# Comparison of crystals that contain aluminium by calculated density of states near the Fermi level and minimum optical phonon frequency

The density of states near the Fermi level and minimum optical phonon frequency of 13 crystals that contain aluminium are listed in the table below. All values were calculated with PBEsol in the unnamed code.

```json
[
  {"crystal": "AlGaSbN", "structure": "P3m1", "DOS within 0.2 eV of the Fermi level (states/eV per atom)": 0.3, "min. optical phonon at Γ (cm⁻¹)": 41.5},
  {"crystal": "Ti4Al3Ru", "structure": "Im-3m", "DOS within 0.2 eV of the Fermi level (states/eV per atom)": 1.2, "min. optical phonon at Γ (cm⁻¹)": -51.7},
  {"crystal": "AlCu2Ru", "structure": "P-3m1", "DOS within 0.2 eV of the Fermi level (states/eV per atom)": 0.8, "min. optical phonon at Γ (cm⁻¹)": 97.2},
  {"crystal": "AlGaAu", "structure": "half-Heusler", "DOS within 0.2 eV of the Fermi level (states/eV per atom)": 0.3, "min. optical phonon at Γ (cm⁻¹)": 159.3},
  {"crystal": "AlFeO3", "structure": "R32", "DOS within 0.2 eV of the Fermi level (states/eV per atom)": 0.6, "min. optical phonon at Γ (cm⁻¹)": 208.5},
  {"crystal": "Al3Mo", "structure": "Cu3Au type", "DOS within 0.2 eV of the Fermi level (states/eV per atom)": 0.8, "min. optical phonon at Γ (cm⁻¹)": 206.3},
  {"crystal": "NbAl2Ru3", "structure": "P-3m1", "DOS within 0.2 eV of the Fermi level (states/eV per atom)": 0.5, "min. optical phonon at Γ (cm⁻¹)": 170.3},
  {"crystal": "AlIn2Sb2N", "structure": "P3m1", "DOS within 0.2 eV of the Fermi level (states/eV per atom)": 0.2, "min. optical phonon at Γ (cm⁻¹)": 27.6},
  {"crystal": "TiAl2Ru3", "structure": "P-3m1", "DOS within 0.2 eV of the Fermi level (states/eV per atom)": 0.6, "min. optical phonon at Γ (cm⁻¹)": 176.4},
  {"crystal": "TiAlAgRu", "structure": "I-4m2", "DOS within 0.2 eV of the Fermi level (states/eV per atom)": 0.7, "min. optical phonon at Γ (cm⁻¹)": 117.1},
  {"crystal": "TaAlN2", "structure": "P3m1", "DOS within 0.2 eV of the Fermi level (states/eV per atom)": 0.5, "min. optical phonon at Γ (cm⁻¹)": 151.2},
  {"crystal": "Al3Cu", "structure": "C2/m", "DOS within 0.2 eV of the Fermi level (states/eV per atom)": 0.3, "min. optical phonon at Γ (cm⁻¹)": 102.8},
  {"crystal": "Al3NiCuRh", "structure": "Amm2", "DOS within 0.2 eV of the Fermi level (states/eV per atom)": 0.4, "min. optical phonon at Γ (cm⁻¹)": 111.3}
]
```

No clear relation between minimum optical phonon frequency and density of states near the Fermi level is apparent in this table. Values of the minimum optical phonon frequency range from −51.7 cm⁻¹ for Ti4Al3Ru to 208.5 cm⁻¹ for AlFeO3. Imaginary frequencies are given as negative values in the table. Their presence shows that the structure is unstable in this form.